### Point defects in crystals that contain oxygen, calculated distance to the site's neighbours, change in volume per atom and maximum gap near the Fermi level

The table lists 11 point defects in crystals that contain oxygen with their distance to the site's neighbours, change in volume per atom and maximum gap near the Fermi level, calculated with B3LYP in the unnamed plane-wave code.

```
crystal   crystal structure                      defect  mean distance to neighbours (Å)  change in volume (%)  max. gap near the Fermi level (eV)
SrSc2O4                Cmcm  Lu-doped, cell of 42 atoms                            2.241                   1.1                                4.81
Al4Bi2O9               Pbam   S-doped, cell of 30 atoms                            2.316                   4.5                                4.04
MgGeO3                  R-3  Au-doped, cell of 40 atoms                            2.290                   2.9                                2.30
Sr2GeO4                Ama2   Y-doped, cell of 28 atoms                            2.229                   2.0                                2.50
In2Ge2O7              Fd-3m  Si-doped, cell of 44 atoms                            1.807                  -1.2                                3.13
SnO2                   Pa-3  Ge-doped, cell of 48 atoms                            1.966                  -1.4                                2.53
Ca3SnO                Pm-3m  Ge-doped, cell of 40 atoms                            3.395                  -0.8                                0.88
Ca3SiO                 Imma                     12.5% S                            2.622                   4.5                                1.33
SrTiO3               I4/mcm  Se-doped, cell of 40 atoms                            2.369                   7.8                                3.21
GaInO3             P6_3/mmc                      25% Al                            1.903                  -1.5                                3.40
TiO2                   Pnma   W-doped, cell of 24 atoms                            2.016                   1.7                                2.68
```

The distance to the site's neighbours of Ge-doped Ca3SnO, 3.395 Å, is the largest distance to the site's neighbours in the table. At the other end stands Si-doped In2Ge2O7 with 1.807 Å. A tendency is seen for the distance to the site's neighbours to be larger in crystals whose change in volume per atom is larger. An exception is Au-doped MgGeO3: its change in volume per atom is larger than that of Ge-doped Ca3SnO (2.9 % against -0.8 %), yet its distance to the site's neighbours is smaller (2.290 Å against 3.395 Å).